For 17 crystals that contain rubidium, the table gives the formation energy, volume per atom and maximum atomic spin moment. These are calculated values, obtained with PBE+U in VASP. Only the mean atomic mass is not a calculated result. It is obtained from the chemical formula.

| crystal | formation energy (eV/atom) | volume per atom (Å³) | max. spin moment of an atom (μB) | mean atomic mass (u) |
|---|---|---|---|---|
| RbTi3FeO8 (Cm) | -2.999 | 12.2 | 4.3 | 31.76 |
| RbMnF4 (P2_1/c) | -2.963 | 16.3 | 3.9 | 36.07 |
| Rb4ZnFe3F12 (R-3m) | -2.774 | 16.1 | 3.8 | 40.14 |
| RbK2CoF6 (I4/mmm) | -2.712 | 18.8 | 3.3 | 33.66 |
| RbGdW2O8 (C2/c) | -2.672 | 14.3 | 6.8 | 61.53 |
| RbMnP3O9 (R3) | -2.661 | 17.0 | 4.7 | 26.95 |
| Rb2V2Al2O7 (P1) | -2.553 | 19.9 | 1.8 | 33.75 |
| RbFe2P6O18 (P-1) | -2.533 | 14.9 | 4.4 | 24.85 |
| RbKNiF5 (Cmcm) | -2.518 | 17.5 | 1.0 | 34.78 |
| Rb2MnW3O12 (R-3m) | -2.219 | 15.2 | 3.0 | 53.85 |
| RbSrMnO3 (Cmce) | -2.218 | 17.7 | 3.8 | 46.00 |
| CsRbVO3 (Cmce) | -2.212 | 22.2 | 0.9 | 52.89 |
| RbBaCoO3 (Cmce) | -2.042 | 18.5 | 2.9 | 54.95 |
| Rb4FeGe2O7 (P-1) | -1.979 | 21.1 | 3.7 | 46.78 |
| Rb2CoAs2O7 (P-42_1m) | -1.878 | 18.3 | 2.7 | 40.98 |
| CsRb3Co2O5 (C2/c) | -1.517 | 20.9 | 2.9 | 53.38 |
| RbKFeO2 (P2_12_12_1) | -1.474 | 24.6 | 3.7 | 42.48 |

- If you sort the crystals by volume per atom, the formation energy mostly increases along with it, though a few crystals break the pattern.
- The trend does not hold for RbK2CoF6 and Rb2MnW3O12. With 18.8 Å³ against 15.2 Å³, RbK2CoF6 has the larger volume per atom, and still its formation energy, at -2.712 eV/atom, is lower than that of Rb2MnW3O12, at -2.219 eV/atom.
- The volume per atom spans from 12.2 Å³ for RbTi3FeO8 to 24.6 Å³ for RbKFeO2.